Electron affinity, minimum direct gap and ionisation energy of films with (010) faces

The table below lists the electron affinity, minimum direct gap and ionisation energy of 11 films with (010) faces, calculated with revTPSS in VASP 6.6.1. The crystal structures had been relaxed with r2SCAN beforehand.

\begin{tabular}{lrrrrr}
\hline
crystal & crystal structure & film & electron affinity (eV) & minimum direct gap (eV) & ionisation energy (eV) \\
\hline
In3Sb2As(010) & Imm2 & 6.8 Å & 4.4 & 0.8 & 4.79 \\
Al2GaAs2P(010) & Imm2 & 17.8 Å & 4.3 & 1.6 & 5.31 \\
PbTe(010) & NiAs type & 11.6 Å & 4.3 & 0.5 & 4.74 \\
In3AsP2(010) & Imm2 & 18.9 Å & 4.2 & 0.8 & 5.01 \\
CaC2(010) & C2/c & 8.2 Å & 3.1 & 2.3 & 5.38 \\
Sr2PdO3(010) & Immm & 8.0 Å & 3.0 & 0.2 & 3.21 \\
Sc3AlInN5(010) & Imm2 & 6.7 Å & 2.9 & 1.0 & 3.88 \\
PbSO3(010) & P2\_1/m & 5.3 Å & 2.6 & 3.6 & 6.17 \\
PbF2(010) & Pnma & 7.7 Å & 2.0 & 4.6 & 6.52 \\
Y2Si2O7(010) & P2\_1/c & 16.2 Å & 1.9 & 4.5 & 6.41 \\
ScTaO4(010) & P-1 & 15.3 Å & 1.0 & 2.5 & 3.49 \\
\hline
\end{tabular}

The minimum direct gap ranged from 0.2 eV for Sr2PdO3(010) to 4.6 eV for PbF2(010). Crystals with a higher ionisation energy generally had a larger minimum direct gap as well. Against the tendency, In3AsP2(010) shows a higher ionisation energy than ScTaO4(010) (5.01 eV vs. 3.49 eV), while its minimum direct gap is smaller (0.8 eV vs. 2.5 eV). Of the entries, 3 contain indium. Their mean minimum direct gap was 0.9 eV, against 2.5 eV for the others.